The band gap, bulk modulus and Poisson's ratio of 9 crystals of space group P2 were computed in the unnamed plane-wave code at the PBEsol level and are listed here.

| crystal | band gap (eV) | bulk modulus (GPa) | Poisson's ratio |
|---|---|---|---|
| TiNbWSi6 | 0.00 | 190.8 | 0.1852 |
| TiVWSi6 | 0.00 | 190.7 | 0.1808 |
| MgTiTa2O8 | 2.81 | 181.1 | 0.3060 |
| ZrTaNbSi6 | 0.00 | 174.5 | 0.1862 |
| MgHfTa2O8 | 3.98 | 171.9 | 0.3096 |
| ZrTaVSi6 | 0.00 | 171.3 | 0.1902 |
| MgZrTa2O8 | 3.87 | 165.7 | 0.3163 |
| Al2Ga2Sb2PN | 0.00 | 73.3 | 0.3604 |
| HfSiO4 | 4.67 | 40.4 | 0.2911 |

Of all entries, Al2Ga2Sb2PN reaches the highest Poisson's ratio (0.3604) and TiVWSi6 the lowest (0.1808). As the bulk modulus increases, the Poisson's ratio mostly decreases. Compare MgTiTa2O8 with ZrTaVSi6: the bulk modulus is 181.1 GPa against 171.3 GPa, while the Poisson's ratio is 0.3060 against 0.1902, so MgTiTa2O8 has the higher Poisson's ratio despite the higher bulk modulus. MgHfTa2O8 and ZrTaVSi6 match closely in bulk modulus (171.9 GPa, 171.3 GPa) yet not in Poisson's ratio (0.3096, 0.1902). In the series MgTiTa2O8 0.3060, MgZrTa2O8 0.3163, MgHfTa2O8 0.3096, one element moves down a group, but the Poisson's ratio does not change in one direction.